## Crystals that contain vanadium: mean nearest-neighbour distance and density of states near the Fermi level

In this exercise we look at 7 crystals that contain vanadium. For each one, the mean nearest-neighbour distance and density of states near the Fermi level were calculated with rev-vdW-DF2, using CP2K 2026.2.

| crystal | structure | mean nearest-neighbour distance (Å) | DOS within 0.2 eV of the Fermi level (states/eV per atom) |
|---|---|---|---|
| V2AlC | P6_3/mmc | 2.1957 | 0.57 |
| HfNb2VC4 | R3m | 2.2049 | 0.41 |
| VPbS2 | P6_3/mmc | 2.5210 | 0.40 |
| VW2Si6 | Immm | 2.5798 | 0.31 |
| Hf2TaVSi4 | Pmmm | 2.5929 | 0.52 |
| NbVW2Si5 | Cm | 2.6361 | 0.32 |
| VPt2 | Immm | 2.6964 | 0.70 |

Reading down the mean nearest-neighbour distance column, VPt2 has the largest value at 2.6964 Å, and V2AlC has the smallest at 2.1957 Å. The density of states near the Fermi level and the mean nearest-neighbour distance do not seem to follow each other here in any clear way.